The maximum gap near the Fermi level, maximum shift of a host atom and maximum atomic spin moment of 7 point defects in crystals that contain chromium were computed at the PBEsol level with the unnamed code. The table below collects the results.

| crystal | crystal structure | defect | max. gap near the Fermi level (eV) | max. shift of a host atom (Å) | max. spin moment of an atom (μB) |
|---|---|---|---|---|---|
| MnCr2O4 | spinel | Mn vacancy (site 2 of 2), cell of 27 atoms | 0.38 | 0.10 | 3.76 |
| Cr2O3 | R-3c | Cr vacancy, cell of 39 atoms | 0.75 | 0.13 | 2.17 |
| Rb3Cr2Cl9 | P6_3/mmc | Rb vacancy (12-fold site), cell of 27 atoms | 1.52 | 0.20 | 2.49 |
| Cr2F5 | C2/c | Cu interstitial, cell of 29 atoms | 0.47 | 0.24 | 2.96 |
| CrAgS2 | R3m | Ag vacancy, −2% biaxial strain in the (0001) plane, cell of 27 atoms | 0.32 | 0.24 | 2.51 |
| LiCr3O8 | Pnnm | O vacancy (site 1 of 3), cell of 47 atoms | 0.39 | 0.62 | 2.07 |
| Sr2CrClO4 | Pbcm | C interstitial, cell of 33 atoms | 1.61 | 0.97 | 1.34 |

The C interstitial in Sr2CrClO4 had the largest maximum shift of a host atom in the table (0.97 Å), and the Mn vacancy in MnCr2O4 had the smallest maximum shift of a host atom (0.10 Å). Maximum atomic spin moment and maximum shift of a host atom tended to move in opposite directions: where the maximum atomic spin moment was larger, the maximum shift of a host atom was mostly smaller. One exception was the Cu interstitial in Cr2F5: its maximum atomic spin moment was larger than that of the Cr vacancy in Cr2O3 (2.96 μB against 2.17 μB), yet its maximum shift of a host atom was larger (0.24 Å against 0.13 Å).